Calculations with PBEsol+U in VASP supplied the band gap and maximum atomic spin moment shown below for 8 crystals that contain zinc. The geometries were taken from an earlier relaxation with PBEsol. The column of mean atomic mass is fixed by the formula of each crystal and is not a computed result.

```
crystal    structure  band gap (eV)  max. spin moment of an atom (μB)  mean atomic mass (u)
ZnNi2O4       I4_1/a            0.0                             1.169                    35
GdZnTl      P6_3/mmc            0.0                             7.016                   142
MnZnSe2         C2/m            0.8                             4.482                    70
ZnNi2O4       spinel            0.0                             1.318                    35
ZnCdNi4O8        I-4            0.2                             1.102                    39
MnZnSe2           Cm            1.6                             4.463                    70
MnZnS2            Cm            2.2                             4.419                    46
Zn3CoO4           Pm            1.2                             2.715                    40
```

The maximum atomic spin moment is largest for GdZnTl and smallest for ZnCdNi4O8, the two values being 7.016 μB and 1.102 μB. As a rule, though not without exceptions, the crystals whose maximum atomic spin moment is larger also have the higher mean atomic mass. Compared with ZnCdNi4O8, ZnNi2O4 (spinel) has the larger maximum atomic spin moment (1.318 μB against 1.102 μB) and yet the lower mean atomic mass (35 u against 39 u). Among the entries, 4 crystals contain oxygen. Their mean maximum atomic spin moment is 1.576 μB, while that of the others is 5.095 μB.